Point defects in crystals that contain aluminium: calculated change in volume per atom and density of states near the Fermi level

The table lists the change in volume per atom and density of states near the Fermi level of 16 point defects in crystals that contain aluminium, calculated with PBEsol in the unnamed code.

```
crystal,crystal structure,defect,change in volume (%),DOS within 0.4 eV of the Fermi level (states/eV per atom)
Sc9Al3O2,P-3m1,16.7% Co,-1.2,0.83
AlPd,P2_13,"Ni-doped, cell of 32 atoms",-0.9,0.28
Al6Ga2P3N5,R3m,"Ge-doped, cell of 48 atoms",0.0,0.14
Al2Pt,antifluorite,12.5% Zn,0.1,0.37
Al3Cu2,P-3m1,"Ga-doped, cell of 30 atoms",0.1,0.27
Al3Cu2Ru,Pmma,"Ga-doped, cell of 24 atoms",0.1,0.32
Al3Fe5,Im-3m,"Ga-doped, cell of 32 atoms",0.1,1.02
AlPt3,Cu3Au type,"Au-doped, cell of 32 atoms",0.5,0.57
MnAlCo2,Heusler,12.5% Ni,0.8,0.56
Ta4AlC3,P6_3/mmc,25% Hg,0.9,0.28
Al6Ni2CuPt,P3m1,"Cd-doped, cell of 30 atoms",1.5,0.26
Ti4AlRu5,P4/mmm,12.5% Hf,1.8,0.31
LiAlSi,P4/nmm,25% Cd,2.0,0.21
Al2Cu3Pt5,C2/m,"Pb-doped, cell of 30 atoms",2.2,0.49
TiAlRu2,P4/mmm,25% Ag,3.8,0.37
Al2Cu,I4/mcm,25% Sb,10.4,0.32
```

In this table there is no clear relation between the change in volume per atom and the density of states near the Fermi level.